Films that contain platinum compared by work function, surface energy and mean nearest-neighbour distance

The table lists the work function, surface energy and mean nearest-neighbour distance of 11 films that contain platinum, all calculated with PBE in Quantum ESPRESSO 7.5.

\begin{tabular}{lrrrrr}
\hline
crystal & crystal structure & film & work function (eV) & surface energy (J/m²) & mean nearest-neighbour distance (Å) \\
\hline
PtPb(10-10) & NiAs type & 11.4 Å & 3.97 & 0.56 & 2.8020 \\
CdPtPb(100) & P4/nmm & 14.2 Å & 4.03 & 0.52 & 2.7793 \\
Zr2NiPtSn2(11-20) & R3m & 6.7 Å & 4.22 & 1.75 & 2.6303 \\
TiPtSi2(100) & Pmn2\_1 & 8.1 Å & 4.40 & 1.06 & 2.5142 \\
NiPtSi2(100) & Pmn2\_1 & 5.3 Å & 4.68 & 1.55 & 2.3062 \\
VPt2(010) & Immm & 7.6 Å & 4.77 & 2.65 & 2.6507 \\
Fe2Co2NiPt(110) & P4/mmm & 6.1 Å & 4.90 & 1.96 & 2.4303 \\
Cu3Pt(111) & Cu3Au type & 8.6 Å & 4.97 & 1.41 & 2.6026 \\
PtMo(100) & Pmma & 9.0 Å & 5.12 & 2.27 & 2.6726 \\
PtW(001) & Pmma & 19.9 Å & 5.14 & 2.22 & 2.7433 \\
NiPt3(111) & Cu3Au type & 4.5 Å & 5.45 & 1.63 & 2.6637 \\
\hline
\end{tabular}

No crystal in the table exceeds the mean nearest-neighbour distance of PtPb(10-10), and none falls below that of NiPtSi2(100). Across the table, the mean nearest-neighbour distance and the surface energy vary without a clear connection.